Effective electron mass, effective hole mass and band gap, crystals of three elements

Calculated effective electron mass, effective hole mass and band gap for 8 crystals of three elements. Method PBEsol, program VASP. Crystal structures were relaxed with r2SCAN before these calculations.

```
crystal    structure  electron mass (mₑ)  hole mass (mₑ)  band gap (eV)
AgTcO4        I4_1/a               1.050           2.053           1.47
AlInO3          R-3c               0.280           1.997           2.13
CaZrO3          P4mm               0.645           1.611           3.36
Sr3Hf2O7      I4/mmm               0.495           1.361           3.58
LuInO3          R-3c               0.257           0.701           1.35
NaAuTe4         P2/c               0.343           0.538           0.42
Sc2AlN3         C2/m               0.201           0.303           0.37
Al3Ga4As7         Cm               0.065           0.144           1.00
```

Where the effective electron mass is larger, the effective hole mass is mostly larger too. Exception: Sr3Hf2O7 has the larger effective electron mass (0.495 mₑ vs 0.280 mₑ for AlInO3), but its effective hole mass is smaller (1.361 mₑ vs 1.997 mₑ). The 5 crystals that contain oxygen average 1.545 mₑ in effective hole mass. The others average 0.328 mₑ.